# Crystals that contain silicon: formation energy, density and volume per atom

Here are 11 crystals that contain silicon with their formation energy, density and volume per atom. The values come from SevenNet-0 calculations run in SevenNet 0.13.0. The mean atomic mass doesn't come out of the calculations at all. It is fixed by the formula.

| crystal | structure | mean atomic mass (u) | formation energy (eV/atom) | density (g/cm³) | volume per atom (Å³) |
|---|---|---|---|---|---|
| Si3Ge4Sn | Amm2 | 62 | 0.0268 | 4.4 | 23.424 |
| Si8GeSn | R3m | 42 | 0.0531 | 3.2 | 21.856 |
| SiGe3O8 | P3m1 | 31 | -1.8569 | 2.6 | 20.143 |
| TiSi3O8 | P3m1 | 22 | -2.8759 | 1.9 | 19.006 |
| PtRuRe2Si2 | Pmn2_1 | 121 | -0.2709 | 14.2 | 14.129 |
| TaW2Si6 | Fmmm | 80 | -0.3978 | 9.4 | 14.098 |
| Ni2PdIrSi4 | Pm | 66 | -0.5827 | 8.1 | 13.580 |
| CoNi2Si6 | P-3m1 | 38 | -0.4194 | 4.8 | 13.198 |
| Ni8SiGe3 | P-6m2 | 60 | -0.3430 | 8.5 | 11.634 |
| ZrTiSi2O8 | I-4m2 | 27 | -2.9362 | 4.2 | 10.688 |
| SiGeO4 | P2_1/c | 27 | -2.1264 | 5.2 | 8.837 |

Crystals with a higher formation energy mostly have a higher mean atomic mass as well, though not in every case. Si8GeSn doesn't fit that tendency. Its formation energy is higher than that of TaW2Si6 (0.0531 eV/atom against -0.3978 eV/atom), yet its mean atomic mass is lower (42 u against 80 u). Si8GeSn has the highest formation energy in the table (0.0531 eV/atom), and ZrTiSi2O8 has the lowest formation energy (-2.9362 eV/atom).